For 17 crystals of three elements I calculated the minimum direct gaps with MS2, using VASP, and the following table sets out the results. These values rest on structures that had already been relaxed, using PBEsol rather than the present method. I have included the mean atomic mass, but it was not calculated in the same sense as the other columns. It comes from the formula alone.

```
crystal,mean atomic mass (u),minimum direct gap (eV)
Si2CO6 (C2),18.24,6.9
MoPb2O5 (C2/m),73.79,3.0
Sn2CO6 (C2),38.38,1.9
ScTaO4 (P-4m2),48.32,3.1
TiSiC2 (R3m),24.99,1.6
TiSiC2 (P3m1),24.99,1.3
NaNbO3 (Cmcm),32.78,2.0
Sc2Sn2O7 (Fd-3m),39.94,3.2
Hf2SiN4 (Cc),63.01,2.6
B2SbAs (P-4m2),54.58,1.1
ZrHfO4 (P-4m2),55.62,4.7
CaSnO3 (R-3),41.36,3.7
Sc4InN5 (I4/m),36.47,1.7
PbTiO3 (cubic perovskite),60.61,1.9
ZrTi3O8 (P1),30.23,2.9
CaHfO3 (cubic perovskite),53.31,4.4
SiGeO4 (Cmmm),27.45,3.5
```

If we sort the table by minimum direct gap, B2SbAs comes at one end with 1.1 eV and Si2CO6 at the other with 6.9 eV. If there is a connection between mean atomic mass and minimum direct gap in these crystals, the table does not show it clearly.